## Overview of formation energy and lattice parameter a for crystals of space group P-3m1 that contain tin

For 9 crystals of space group P-3m1 that contain tin, the table lists formation energy and lattice parameter a. These are calculated values, obtained with PBEsol in SIESTA. The mean atomic mass follows from the formula alone and needs no calculation of this kind.

```
crystal   formation energy (eV/atom)   a (Å)  mean atomic mass (u)
CuAuSn2                      -0.0644  4.2620                124.48
GeSn2S3                      -0.4518  3.9958                 67.70
GeSn2Te3                     -0.2400  4.3805                115.47
SiSn                          0.2286  4.2263                 73.40
CuPdSn2                      -0.2353  4.1063                101.85
GeSn2Se3                     -0.4147  4.1628                 91.16
CoCu5Sn6                      0.0133  4.0681                 90.74
CuAg3Sn4                      0.0367  4.2991                107.75
In2Au2Sn                     -0.1055  4.5910                148.46
```

The lattice parameter a ranges from 3.9958 Å for GeSn2S3 up to 4.5910 Å for In2Au2Sn. There is a general tendency for the mean atomic mass to be higher where the lattice parameter a is larger.

SiSn has a larger lattice parameter a than CuPdSn2 (4.2263 Å against 4.1063 Å), but its mean atomic mass, 73.40 u, is lower than that of CuPdSn2, 101.85 u. Down the group, the lattice parameter a climbs step by step: GeSn2S3 3.9958 Å, GeSn2Se3 4.1628 Å, GeSn2Te3 4.3805 Å.